For 13 point defects in crystals that contain nickel, the density of states near the Fermi level, distance to the site's neighbours and change in volume per atom were calculated with r2SCAN, using the unnamed code. The results are gathered in the table below.

```
crystal     crystal structure                                                                defect  DOS within 0.4 eV of the Fermi level (states/eV per atom)  mean distance to neighbours (Å)  change in volume (%)
CoNi3Si8                 Cmmm                                                              6.25% Ge                                                       0.18                            2.552                  1.11
Co3NiSi8               I4/mmm                                            Cu-doped, cell of 48 atoms                                                       0.22                            2.375                  0.43
NiPdSi                  P-62m                                                              16.7% Pt                                                       0.23                            2.645                  0.18
Al3Ni2                  P-3m1                                            Co-doped, cell of 45 atoms                                                       0.28                            2.512                 -0.09
CoNiSi2                Pmn2_1                     12.5% Sb, −1.5% biaxial strain in the (100) plane                                                       0.29                            2.540                  4.31
NiGe                     Pnma                                            As-doped, cell of 32 atoms                                                       0.33                            2.397                  0.27
NiPdGe                 P4/nmm                                                                25% Fe                                                       0.34                            2.618                  1.40
NiSi                    P2_13                                                                25% Al                                                       0.37                            2.520                 11.43
NiS                       R3m                                                              6.67% Cu                                                       0.51                            2.417                  0.91
ThNi2Ge2               I4/mmm  Pb-doped, +0.75% biaxial strain in the (001) plane, cell of 25 atoms                                                       0.57                            2.678                  1.85
Sr2Ni2SiGe               Pmm2                                            As-doped, cell of 24 atoms                                                       0.75                            2.382                 -0.48
NbAl2Ni                 I-4m2                                                              11.1% Ta                                                       0.77                            2.724                 -0.04
KNi2Se2                I4/mmm                                            Mg-doped, cell of 25 atoms                                                       0.92                            2.534                  3.04
```

If we compare the distance to the site's neighbours with the density of states near the Fermi level, no clear pattern appears in this set of crystals. The 3 crystals that contain cobalt have a mean density of states near the Fermi level of 0.23 states/eV per atom, while the others average 0.51 states/eV per atom.